# Results for point defects in crystals that contain nitrogen: change in volume per atom and distance to the site's neighbours

Each row gives change in volume per atom and distance to the site's neighbours for one of 9 point defects in crystals that contain nitrogen. The values come from PET-OMat-S calculations in UPET.

```
crystal      crystal structure                      defect  change in volume (%)  mean distance to neighbours (Å)
WMo7N8                   P-6m2                     3.12% B                  0.32                           2.1992
NbWCN                     Pmma                      25% Mo                 −0.16                           2.2241
B5PN4                      R3m                       25% C                  3.06                           1.6384
B2PN                     P-4m2                     12.5% S                 −0.12                           1.9160
Al3Ga2N5                  R-3m                    16.7% Mg                  0.29                           2.1636
Al2Ga4As3N3               P3m1  In-doped, cell of 36 atoms                  1.36                           2.3057
AlGaIn3N5                  R3m  Ge-doped, cell of 40 atoms                  0.39                           1.9738
MoN                     P6_3mc                     4.17% W                  0.03                           2.1719
YSc2InN4                  R-3m                     6.25% C                  0.72                           2.3035
```

In this table the distance to the site's neighbours and the change in volume per atom show no clear relation. Of all crystals listed, B5PN4 with 25% C has the largest change in volume per atom (3.06 %) and NbWCN with 25% Mo the smallest (−0.16 %).